### Mean nearest-neighbour distance, work function and surface energy of films with (101) faces

We calculate the mean nearest-neighbour distance, work function and surface energy of 9 films with (101) faces with r2SCAN in the unnamed code, and the following table reports the results.

| crystal | crystal structure | film | mean nearest-neighbour distance (Å) | work function (eV) | surface energy (J/m²) |
|---|---|---|---|---|---|
| NiIrSn4(101) | P4/mmm | 14.5 Å | 2.6859 | 4.381 | 0.73 |
| Ba2LuCu3O6(101) | P4/mmm | 3.6 Å | 1.9949 | 3.863 | 0.99 |
| VO2(101) | P4_2/mnm | 7.2 Å | 1.7538 | 5.129 | 1.05 |
| Th2Cu(101) | I4/mcm | 8.9 Å | 2.9021 | 3.158 | 1.30 |
| Th3Si2(101) | P4/mbm | 7.3 Å | 2.8000 | 3.174 | 1.56 |
| Zr2Al(101) | I4/mcm | 16.9 Å | 2.8255 | 3.616 | 1.77 |
| V8Pt(101) | I4/mmm | 8.6 Å | 2.4559 | 3.753 | 2.86 |
| Ti5Ru4W(101) | P4/mmm | 9.0 Å | 2.5484 | 3.656 | 3.04 |
| Ni4Mo(101) | I4/m | 6.0 Å | 2.4069 | 4.789 | 3.05 |

The table shows a general tendency for the work function to drop as the mean nearest-neighbour distance grows. NiIrSn4(101) and V8Pt(101) depart from the trend. With a mean nearest-neighbour distance of 2.6859 Å, NiIrSn4(101) exceeds V8Pt(101) (2.4559 Å), yet the work function of NiIrSn4(101), 4.381 eV, is larger than that of V8Pt(101), 3.753 eV. Among these crystals, Th2Cu(101) has the largest mean nearest-neighbour distance, 2.9021 Å, and VO2(101) the smallest, 1.7538 Å.